# Crystals of space group P2_1/c that contain oxygen: band gaps

We ran LDA calculations in VASP on 9 crystals of space group P2_1/c that contain oxygen, and the table shows the resulting band gaps. These calculations start from structures that had already been relaxed with PBE. Unlike the other columns, the mean atomic mass comes straight from the formula rather than from the calculations.

```
crystal,mean atomic mass (u),band gap (eV)
MgSiO3,20,4.50
HfO2,70,3.82
ZrHfO4,56,3.52
ZrO2,41,3.52
SiGeO4,27,2.75
HfTiO4,48,2.01
ScAl2InO6,31,1.85
HfNbO4,56,0.00
VMnO4,28,0.00
```

We could not find any clear connection between the mean atomic mass and the band gap in these crystals.